The table below gives the maximum atomic spin moments of 11 crystals of space group R-3c, calculated with r2SCAN in VASP. The geometries used here are not relaxed with the same method as the properties. They come from an earlier relaxation with PBEsol. The mean atomic mass listed here requires no calculation beyond averaging the atomic masses in the formula.

```
crystal	mean atomic mass (u)	max. spin moment of an atom (μB)
Mn2Te3	98.5	3.5
FeSe3C	61.0	2.0
LaFeO3	48.6	3.5
DyAlO3	47.5	4.8
InFeO3	43.7	3.9
FeCO3	23.2	3.7
MnCO3	23.0	4.6
FeBO3	22.9	4.2
MnBO3	22.7	3.9
VBO3	21.9	1.9
TiBO3	21.3	0.9
```

In this table the maximum atomic spin moment and the mean atomic mass vary without any obvious connection to one another. Of the crystals listed, DyAlO3 has the largest maximum atomic spin moment, at 4.8 μB, and TiBO3 the smallest maximum atomic spin moment, at 0.9 μB.